For 9 crystals that contain sulfur, the table gives density and band gap. Everything in it was computed with BLYP in VASP.

```
crystal	density (g/cm³)	band gap (eV)
ZrIn2S2N2 (P-6m2)	5.14	0.0
ZnS (zinc blende)	3.80	1.8
Be4Se3S (P-43m)	3.68	2.9
Be2SeS (P-4m2)	3.26	2.9
MgScS2I (I-4m2)	3.05	2.0
Mg4TeSe2S (Cm)	3.03	1.9
Be4SeS3 (P-43m)	2.80	3.0
Mg4CdS5 (R3m)	2.52	2.2
BeS (zinc blende)	2.28	3.5
```

At the top end for density is ZrIn2S2N2 with 5.14 g/cm³. At the bottom is BeS with 2.28 g/cm³. Broadly, the crystals with a larger band gap are the ones with a lower density, though there are exceptions. Be4Se3S doesn't fit that tendency. Its band gap is larger than that of Mg4TeSe2S (2.9 eV against 1.9 eV), yet its density is higher (3.68 g/cm³ against 3.03 g/cm³). One caveat: these calculations say nothing about whether every crystal here can be made, and some are purely hypothetical.